Calculations with PBEsol in VASP gave the net spin moment per atom, density of states near the Fermi level, formation energy and degree of spin polarisation near the Fermi level of 6 crystals of space group P3m1, which are collected in the table below.

\begin{tabular}{lrrrr}
\hline
crystal & net moment per atom (μB) & DOS within 0.2 eV of the Fermi level (states/eV per atom) & formation energy (eV/atom) & degree of spin polarisation (\%) \\
\hline
MnSiSb2 & 0.885 & 0.499 & 0.3896 & 37.00 \\
VWN2 & 0.132 & 0.684 & -0.6418 & 37.26 \\
Co3NiSiSn & 0.252 & 1.041 & -0.1815 & 31.04 \\
Co3Ni2Ru & 0.934 & 1.158 & 0.0885 & 49.60 \\
Co3NiSiPb & 0.336 & 1.231 & 0.0389 & 42.25 \\
InCoNi2Bi & 0.358 & 1.328 & 0.1424 & 64.33 \\
\hline
\end{tabular}

The largest net spin moment per atom in the table was that of Co3Ni2Ru (0.934 μB), and the smallest was that of VWN2 (0.132 μB). The table showed a tendency for the formation energy to be higher in crystals where the net spin moment per atom was larger. Compared with MnSiSb2, Co3Ni2Ru had a larger net spin moment per atom, 0.934 μB against 0.885 μB, and yet a lower formation energy, 0.0885 eV/atom against 0.3896 eV/atom, contrary to the tendency.